This table holds density, formation energy and volume per atom for 11 crystals that contain boron, each obtained from LDA calculations run in the unnamed plane-wave code.

```json
[
  {"crystal": "Al2Ga3BSb5As (Cm)", "density (g/cm³)": 5.285, "formation energy (eV/atom)": -0.0098, "volume per atom (Å³)": 25.07},
  {"crystal": "AlGa3B2Sb5As (Cm)", "density (g/cm³)": 5.610, "formation energy (eV/atom)": 0.1380, "volume per atom (Å³)": 23.22},
  {"crystal": "Ga3B3Sb5As (Cm)", "density (g/cm³)": 5.979, "formation energy (eV/atom)": 0.2314, "volume per atom (Å³)": 21.42},
  {"crystal": "Ga4B2Sb3P3 (P1)", "density (g/cm³)": 5.357, "formation energy (eV/atom)": -0.0319, "volume per atom (Å³)": 19.60},
  {"crystal": "Ga2BP3 (Cc)", "density (g/cm³)": 4.111, "formation energy (eV/atom)": -0.3266, "volume per atom (Å³)": 16.37},
  {"crystal": "AlBAsN (P-6m2)", "density (g/cm³)": 3.550, "formation energy (eV/atom)": -0.2904, "volume per atom (Å³)": 14.82},
  {"crystal": "B2PN (P-6m2)", "density (g/cm³)": 2.336, "formation energy (eV/atom)": 0.0855, "volume per atom (Å³)": 11.84},
  {"crystal": "Ti6BC3 (Amm2)", "density (g/cm³)": 5.388, "formation energy (eV/atom)": -0.6269, "volume per atom (Å³)": 10.29},
  {"crystal": "Al3B5N8 (P3m1)", "density (g/cm³)": 2.618, "formation energy (eV/atom)": -0.7518, "volume per atom (Å³)": 9.79},
  {"crystal": "FeCoPt2B4 (Pm)", "density (g/cm³)": 12.540, "formation energy (eV/atom)": -0.2541, "volume per atom (Å³)": 9.07},
  {"crystal": "B2PN (Cm)", "density (g/cm³)": 3.279, "formation energy (eV/atom)": -0.4672, "volume per atom (Å³)": 8.43}
]
```

A larger volume per atom tends to go with a higher formation energy in this set. Al2Ga3BSb5As and Ga3B3Sb5As go against this: Al2Ga3BSb5As has the larger volume per atom (25.07 Å³ against 21.42 Å³), yet its formation energy is lower, -0.0098 eV/atom against 0.2314 eV/atom.

Of all entries, Al2Ga3BSb5As reaches the largest volume per atom (25.07 Å³), while B2PN (Cm) has the smallest (8.43 Å³). 4 entries contain antimony. Their volume per atom averages 22.33 Å³, compared with 11.52 Å³ for the others.

Calculations of this kind do not show whether all of these crystals can be made. Some of them exist only on paper.